The table lists density of states near the Fermi level and maximum atomic spin moment for 8 crystals of four elements, calculated with PBEsol in VASP 6.6.1. The atomic mass column is taken from the formula and was not calculated.

| crystal | structure | mean atomic mass (u) | DOS within 0.2 eV of the Fermi level (states/eV per atom) | max. spin moment of an atom (μB) |
|---|---|---|---|---|
| Mn4Fe4CO | Pmmm | 47.1 | 1.16 | 2.90 |
| SrLaFe2O6 | R32 | 43.4 | 0.35 | 2.69 |
| Ba2MnCoO6 | P4/mmm | 48.5 | 0.58 | 2.40 |
| FeAgPd2O4 | C2/m | 55.1 | 0.65 | 1.70 |
| Cr2WMoN4 | Pmm2 | 55.0 | 0.63 | 0.94 |
| Co3PtSiS2 | R-3m | 66.3 | 0.81 | 0.69 |
| Al3CoAgPt | P4mm | 73.8 | 0.35 | 0.62 |
| Co4NiRuGe4 | P4/mmm | 68.6 | 0.92 | 0.56 |

The mean atomic mass tends to fall as the maximum atomic spin moment rises, with some exceptions. The comparison between Mn4Fe4CO and SrLaFe2O6 breaks the pattern. The maximum atomic spin moment is 2.90 μB for Mn4Fe4CO and 2.69 μB for SrLaFe2O6, but the mean atomic mass of Mn4Fe4CO, 47.1 u, is higher than the 43.4 u found for SrLaFe2O6. The maximum atomic spin moment ranges from 0.56 μB for Co4NiRuGe4 to 2.90 μB for Mn4Fe4CO. Averaged over the 4 crystals that contain oxygen, the maximum atomic spin moment is 2.42 μB, against 0.70 μB for the remaining ones.